# Results for crystals that contain tungsten: elastic constant C13, Young's modulus and elastic constant C44

The table covers 8 crystals that contain tungsten. Its columns give the elastic constant C13, Young's modulus and elastic constant C44. Every value comes from a calculation with PET-OMat-S in UPET 0.3.1.

```
crystal            C13 (GPa)  Young's modulus (GPa)  C44 (GPa)
CaWO4 (I4_1/a)         42.02                  49.80      22.18
W3MoSi4Ge4 (I4mm)      90.75                 330.52     142.89
CoNiPdWSi8 (R3m)      103.90                 134.72      64.15
Ru3WGe4 (R3)          114.80                 184.07      56.90
WMoN2 (I4mm)          130.38                 286.54      60.50
NbW2C2N (P3m1)        160.71                 586.91     221.57
FeNiPtW (P4mm)        175.90                 255.24     132.26
TiW4 (R-3m)           194.81                 236.76      92.82
```

In Young's modulus, NbW2C2N leads the table with 586.91 GPa. CaWO4 comes last with 49.80 GPa. Where the elastic constant C44 is higher, the Young's modulus is mostly higher too. TiW4 is an exception. Its elastic constant C44 is higher than that of WMoN2, 92.82 GPa against 60.50 GPa. Yet its Young's modulus is lower, 236.76 GPa against 286.54 GPa.